The maximum shift of a host atom, gap between filled and empty levels and defect formation energy shown here for 13 point defects in crystals that contain titanium come from r2SCAN calculations run in VASP 6.6.1.

| crystal | crystal structure | defect | max. shift of a host atom (Å) | gap between filled and empty levels (eV) | defect formation energy (eV) |
|---|---|---|---|---|---|
| Ti3Al | P6_3/mmc | N interstitial, cell of 25 atoms | 0.05 | 0.00 | −4.053 |
| Ti5SiN8 | I-4 | H interstitial, cell of 29 atoms | 0.12 | 0.00 | 0.301 |
| TiSn3S8 | R-3m | S vacancy (next to 2 Sn and 1 Ti), cell of 23 atoms | 0.50 | 0.27 | 1.393 |
| TiPtSn | half-Heusler | Pt-on-Sn antisite, cell of 24 atoms | 0.05 | 0.00 | 2.440 |
| HfTi3Ni4Si4 | P-43m | Ni-on-Si antisite (site 2 of 2), cell of 24 atoms | 0.07 | 0.00 | 3.414 |
| TiSiC2 | P3m1 | C vacancy (site 3 of 6), cell of 35 atoms | 0.45 | 0.00 | 3.564 |
| TiSiO4 | C2/m | O vacancy (next to 3 Si), cell of 35 atoms | 1.12 | 0.00 | 3.627 |
| Hf4Ti2SiGeO16 | P-4m2 | O vacancy (site 2 of 4), cell of 23 atoms | 0.15 | 1.14 | 6.500 |
| TiO2 | I4_1/amd | Ti vacancy, cell of 29 atoms | 0.48 | 0.00 | 6.532 |
| HfTiS4 | Pc | Ti vacancy, cell of 23 atoms | 0.87 | 0.00 | 6.785 |
| MgTiO3 | C2/m | O vacancy (site 2 of 3), cell of 29 atoms | 0.18 | 0.89 | 6.833 |
| HfTiSi2O8 | P3 | Si vacancy (site 2 of 2), cell of 35 atoms | 1.92 | 2.76 | 14.372 |
| HfTiO4 | I-4m2 | Ti vacancy, cell of 29 atoms | 0.82 | 1.38 | 17.204 |

Of the crystals in the table, 6 contain oxygen. Their mean maximum shift of a host atom is 0.78 Å, while the remaining ones average 0.30 Å. In most cases, the crystals whose maximum shift of a host atom is larger also have a higher defect formation energy. The S vacancy in TiSn3S8 and the O vacancy in Hf4Ti2SiGeO16 go against this tendency. The maximum shift of a host atom of the S vacancy in TiSn3S8 is larger (0.50 Å against 0.15 Å), but its defect formation energy is lower (1.393 eV against 6.500 eV).

The defects are neutral, and their energies are for atoms exchanged with the pure elements.